Calculations with SIESTA 5.4.2 at the PBEsol level yielded the density of states near the Fermi level and degree of spin polarisation near the Fermi level reported below for 12 crystals that contain vanadium. All calculations were carried out on structures that had been relaxed beforehand using r2SCAN. Unlike the other columns, the mean atomic mass was obtained from the formula rather than from the calculations.

| crystal | structure | mean atomic mass (u) | DOS within 0.2 eV of the Fermi level (states/eV per atom) | degree of spin polarisation (%) |
|---|---|---|---|---|
| VAu | P4/nmm | 124.0 | 1.1 | 11.98 |
| VAg3 | Cu3Au type | 93.6 | 0.7 | 38.04 |
| Hf3V2N5 | Immm | 70.7 | 0.5 | 35.56 |
| VCu3 | P6_3/mmc | 60.4 | 0.9 | 15.24 |
| Zr2HfVN4 | Pmm2 | 58.5 | 0.4 | 23.35 |
| Ba2TiVO6 | P4/mmm | 46.9 | 0.2 | 68.18 |
| Zr3V2N5 | Immm | 44.6 | 0.6 | 37.92 |
| V2CoNi2Si4 | P3m1 | 43.4 | 0.6 | 54.64 |
| Sr2VO4 | I4/mmm | 41.5 | 0.3 | 83.43 |
| V2O3 | R-3c | 30.0 | 1.0 | 58.26 |
| TiVO4 | I-4m2 | 27.1 | 0.5 | 92.78 |
| VBO3 | R-3c | 21.9 | 0.5 | 100.00 |

The degree of spin polarisation near the Fermi level ranges from 11.98 % for VAu to 100.00 % for VBO3. In general, a higher mean atomic mass goes along with a lower degree of spin polarisation near the Fermi level in this set. Not all pairs follow the trend. For VAg3, the mean atomic mass is higher than for Zr2HfVN4 (93.6 u against 58.5 u), while the degree of spin polarisation near the Fermi level of VAg3 (38.04 %) is higher than that of Zr2HfVN4 (23.35 %). The 5 crystals that contain oxygen have a mean degree of spin polarisation near the Fermi level of 80.53 %, while the remaining ones average 30.96 %.